## Results for crystals of space group P2/m: lattice parameter c and density of states near the Fermi level

Below are the lattice parameter c and density of states near the Fermi level of 8 crystals of space group P2/m, all calculated with PBEsol in CP2K.

| crystal | c (Å) | DOS within 0.2 eV of the Fermi level (states/eV per atom) |
|---|---|---|
| Ta3Ag | 5.481 | 0.89 |
| RuW3 | 5.158 | 0.83 |
| ZrHfTiRuN4 | 5.465 | 0.66 |
| VPdTe2S2 | 6.305 | 0.64 |
| Co5Si3Ge2 | 6.591 | 0.56 |
| NiAu3Sn4 | 7.463 | 0.41 |
| AuBiSe4 | 7.079 | 0.19 |
| Ru5Si3Ge2 | 6.639 | 0.17 |

Broadly speaking, a crystal with a higher density of states near the Fermi level has a smaller lattice parameter c, but the pattern is not strict. Compare NiAu3Sn4 with Ru5Si3Ge2. The density of states near the Fermi level of NiAu3Sn4 is higher (0.41 states/eV per atom against 0.17 states/eV per atom), and still its lattice parameter c of 7.463 Å is larger than that of Ru5Si3Ge2, which is 6.639 Å. Looking at density of states near the Fermi level, Ta3Ag comes out highest at 0.89 states/eV per atom and Ru5Si3Ge2 lowest at 0.17 states/eV per atom.